A table of crystals that contain bismuth with band gaps

We ran HSE06 in VASP on 13 crystals that contain bismuth. What came out is the band gaps you see in the table. Structures first, then these numbers. The structures were relaxed with PBE. Everything is calculated except the mean atomic mass. That one you read off the formula.

```
crystal,structure,band gap (eV),mean atomic mass (u)
NaZrTiBiO6,Cm,4.37,46.71
KTi2BiO6,Amm2,4.02,43.98
TiZnBi2O6,P4mm,2.71,62.72
ScAlBi2O6,Imm2,2.66,58.59
Na3BiSe3,P2_13,2.55,73.55
Na3BiO4,P2/c,2.28,42.74
Ga3BiO7,R3m,1.83,48.19
K2CuBiBr6,Fm-3m,1.60,83.01
Mg6BiSbAs2,Fmm2,0.66,62.64
ScNiBi,half-Heusler,0.24,104.21
TlBiSeO,P4/mmm,0.00,127.08
Cu4SnBi10,R3m,0.00,164.18
Ba2AgAuBi2,P-6m2,0.00,166.24
```

Now compare the band gap with the mean atomic mass. A larger band gap mostly comes with a lower mean atomic mass. The trend isn't perfect. Compare TiZnBi2O6 with Na3BiO4. Band gap: 2.71 eV and 2.28 eV. Mean atomic mass: 62.72 u and 42.74 u. So TiZnBi2O6 has the larger band gap, but its mean atomic mass is higher.